# Films with (11-20) faces compared by ionisation energy and band gap

Here we look at 7 films with (11-20) faces. For each one, the ionisation energy and band gap were computed with LDA, using GPAW, and the results are collected in the table. The structures used here were relaxed beforehand with PBE, another method.

```
crystal          crystal structure                     film  ionisation energy (eV)  band gap (eV)
CuCl(11-20)               wurtzite                    3.8 Å                   5.206            1.6
AlGaPN(11-20)                 P3m1                    8.9 Å                   5.339            0.5
CdHgAsI(11-20)                 R3m                    9.2 Å                   5.526            1.1
ZnCd2Te3(11-20)               P3m1                    4.6 Å                   5.615            2.1
CdHg2S3(11-20)                P3m1                    4.2 Å                   5.947            1.5
BeSe(11-20)                      –  11 Å, Se at the surface                   6.204            4.2
BN(11-20)                 wurtzite                    8.9 Å                   6.940            3.7
```

Scanning the ionisation energy column, you will find the largest value for BN(11-20), at 6.940 eV, and the smallest for CuCl(11-20), at 5.206 eV. In this table, ionisation energy and band gap tend to move in the same direction, with a higher ionisation energy in most cases pairing with a larger band gap. The trend breaks for CdHgAsI(11-20) and CuCl(11-20): CdHgAsI(11-20) has a higher ionisation energy (5.526 eV, against 5.206 eV for CuCl(11-20)), but the band gap of CdHgAsI(11-20) is smaller, at 1.1 eV against 1.6 eV.